Take 6 films that contain phosphorus. Their band gap, ionisation energy and electron affinity were worked out with SCAN in GPAW, and that is what the table shows. The geometries used here come from an earlier relaxation with r2SCAN.

| crystal | crystal structure | film | band gap (eV) | ionisation energy (eV) | electron affinity (eV) |
|---|---|---|---|---|---|
| Cd2PCl(11-20) | P3m1 | 4.3 Å | 2.182 | 5.85 | 3.7 |
| Al2GaAsP2(11-20) | P3m1 | 5.9 Å | 0.665 | 5.71 | 5.0 |
| Al3AsPN(11-20) | P3m1 | 7.3 Å | 1.688 | 5.51 | 3.8 |
| Al2SbP(110) | – | 9 Å, P at the surface | 1.032 | 5.27 | 4.2 |
| AlGeP(11-20) | P3m1 | 9.8 Å | 0.548 | 5.26 | 4.7 |
| Ga3As2P(010) | Imm2 | 11.8 Å | 1.207 | 5.22 | 4.0 |

- On the whole, the larger the electron affinity, the smaller the band gap, as a rule rather than without fail.
- An exception is Al2GaAsP2(11-20): its electron affinity is larger than that of AlGeP(11-20) (5.0 eV against 4.7 eV), yet its band gap is larger (0.665 eV against 0.548 eV).
- Of all the crystals here, the electron affinity is largest for Al2GaAsP2(11-20) (5.0 eV) and smallest for Cd2PCl(11-20) (3.7 eV).